The following table holds 13 crystals of space group P6_3mc. For each of them the mean nearest-neighbour distance and band gap were calculated with PBEsol, and the program used was SIESTA. Band gaps calculated with PBEsol are usually smaller than measured ones.

| crystal | mean nearest-neighbour distance (Å) | band gap (eV) |
|---|---|---|
| KMgSb | 3.0416 | 0.6 |
| ZrHfVRe3 | 2.7311 | 0.0 |
| Cd4Te3Se | 2.7225 | 0.7 |
| LiZnSb | 2.7063 | 0.5 |
| LiCuSb | 2.6503 | 0.0 |
| ZnHgSe2 | 2.5329 | 0.0 |
| HfC | 2.1795 | 0.0 |
| Li2SO | 2.0518 | 0.0 |
| AlTlCO | 2.0131 | 0.0 |
| AlInCO | 1.9882 | 0.3 |
| TaSiC2 | 1.9647 | 0.0 |
| AlGaCO | 1.9368 | 0.7 |
| MoSiC2 | 1.9340 | 0.0 |

Knowing the mean nearest-neighbour distance of a crystal in this table tells us little about its band gap. The mean nearest-neighbour distance ranges from 1.9340 Å for MoSiC2 up to 3.0416 Å for KMgSb.